# Calculated Poisson's ratio, Debye temperature and elastic constant C33 of crystals that contain titanium

This table holds calculated Poisson's ratio, Debye temperature and elastic constant C33 for 9 crystals that contain titanium. The calculations used MACE-MPA-0+D3(BJ) and were run in MACE 0.3.16.

```
crystal,structure,Poisson's ratio,elastic Debye temperature (K),C33 (GPa)
Ba2SrTi3O9,P-3m1,0.243,628,342
BaSr2Ti3O9,P-3m1,0.242,653,335
HfTiPb2O6,P4/mmm,0.285,436,316
BaSr2Ti4PbO12,P4/mmm,0.256,594,315
Ba2SrZrTi2O9,P-3m1,0.251,581,300
Ce2TiO6,P-3m1,0.344,475,252
BaTiO3,R3m,0.272,463,248
TiPbSeO2,P4/mmm,0.284,354,176
BaCaTi2O6,P4mm,0.315,473,123
```

The elastic constant C33 and the Debye temperature tend to increase together in this table. HfTiPb2O6 and Ce2TiO6 go against this tendency. HfTiPb2O6 has the higher elastic constant C33 of the two (316 GPa against 252 GPa). Yet its Debye temperature is lower: 436 K against 475 K. The mean elastic constant C33 is 323 GPa for crystals that contain strontium, of which there are 4. For the rest it is 223 GPa.